Point defects in crystals that contain copper: density of states near the Fermi level and maximum atomic spin moment

For 7 point defects in crystals that contain copper I ran LDA calculations in GPAW to get the density of states near the Fermi level and maximum atomic spin moment. The values are in the table. Geometries: relaxed earlier with PBEsol, then kept fixed for these calculations.

| crystal | crystal structure | defect | DOS within 0.4 eV of the Fermi level (states/eV per atom) | max. spin moment of an atom (μB) |
|---|---|---|---|---|
| NiCu | R-3m | 25% Au | 1.25 | 0.128 |
| Co3Cu2 | P-3m1 | 16.7% Ru | 0.91 | 1.577 |
| CoCu2Pt3 | P3m1 | 16.7% Ir | 0.85 | 1.773 |
| Mn3CuAs2 | P4mm | 25% P | 0.70 | 2.928 |
| SrTiCuH6 | F-43m | Cu vacancy, cell of 35 atoms | 0.62 | 0.551 |
| Cu3Pt | Cu3Au type | 11.1% Fe | 0.48 | 2.719 |
| Cu | fcc | Mn-doped, cell of 27 atoms | 0.33 | 3.278 |

Mn-doped Cu has the largest maximum atomic spin moment in the table (3.278 μB), and NiCu with 25% Au has the smallest maximum atomic spin moment (0.128 μB). Crystals with a higher density of states near the Fermi level mostly have a smaller maximum atomic spin moment, though not in every case. I note CoCu2Pt3 with 16.7% Ir as an exception. Against the Cu vacancy in SrTiCuH6, it has the higher density of states near the Fermi level (0.85 states/eV per atom against 0.62 states/eV per atom), while its maximum atomic spin moment is larger (1.773 μB against 0.551 μB).